Calculated mean nearest-neighbour distance, density and formation energy of crystals of two elements

For 12 crystals of two elements I computed mean nearest-neighbour distance, density and formation energy at the PET-OMat-S level in UPET 0.3.1. The table gives the values.

| crystal | mean nearest-neighbour distance (Å) | density (g/cm³) | formation energy (eV/atom) |
|---|---|---|---|
| LaB6 (Pm-3m) | 1.86 | 4.72 | -0.552 |
| WN (rock salt) | 2.19 | 15.69 | 0.209 |
| Ni2Ge (P6_3/mmc) | 2.39 | 8.88 | -0.276 |
| Si7Sn (P3m1) | 2.40 | 2.96 | 0.094 |
| SiGe (Iba2) | 2.40 | 4.19 | 0.167 |
| MnCo (WC type) | 2.43 | 9.11 | 0.024 |
| Mo3Si (Pm-3n) | 2.52 | 8.90 | -0.329 |
| Al2Cu (P-3m1) | 2.57 | 4.44 | -0.107 |
| Ta3Ge (Pm-3n) | 2.67 | 14.69 | -0.163 |
| AlPd4 (I4/m) | 2.72 | 10.04 | -0.519 |
| Ga8Pb3 (Immm) | 2.75 | 7.62 | 0.033 |
| AlPb (R-3m) | 3.25 | 7.53 | 0.292 |

- The highest density in the table belongs to WN (15.69 g/cm³), the lowest to Si7Sn (2.96 g/cm³).
- Within this set, the formation energy does not follow the density in any recognizable manner.
- Averaged over the 3 crystals that contain silicon, the density is 5.35 g/cm³, against 9.19 g/cm³ for the remaining ones.